## Densities of states near the Fermi level across a set of crystals that contain sulfur

The workflow computed densities of states near the Fermi level for 13 crystals that contain sulfur. It used LDA as the method and GPAW as the program. The results are collected in the following table. The structures used here come from a prior relaxation with PBEsol. The mean atomic mass is not a calculated result. It follows directly from the chemical formula.

| crystal | structure | mean atomic mass (u) | DOS within 0.2 eV of the Fermi level (states/eV per atom) |
|---|---|---|---|
| Mo2S3O3 | C2/m | 42.01 | 0.362 |
| MoGeS3 | P2_1/m | 52.95 | 0.163 |
| InAuSeS | P4mm | 105.71 | 0.231 |
| NiCu2PbS4 | I-4 | 65.15 | 0.672 |
| Y2NiSiS6 | P4/mmm | 45.70 | 0.368 |
| CrMoC2S2 | P2/m | 39.35 | 0.499 |
| Ni3S2 | R32 | 48.04 | 0.381 |
| Sr2ZrTiS6 | P4/mmm | 50.67 | 0.176 |
| Li2TaNbS6 | P4/m | 48.01 | 0.206 |
| NaS3N | R-3c | 26.64 | 0.107 |
| MgCu2SeS2 | I-4m2 | 49.08 | 0.582 |
| MnCr3S4 | P2/m | 42.40 | 0.970 |
| NbS2 | rutile | 52.34 | 0.505 |

- The highest density of states near the Fermi level in the table is that of MnCr3S4, 0.970 states/eV per atom. The lowest is that of NaS3N, 0.107 states/eV per atom.
- In this table, the mean atomic mass and the density of states near the Fermi level show no clear relation.
- The mean atomic mass is almost equal for Mo2S3O3 (42.01 u) and MnCr3S4 (42.40 u). The density of states near the Fermi level, however, is 0.362 states/eV per atom for the first and 0.970 states/eV per atom for the second.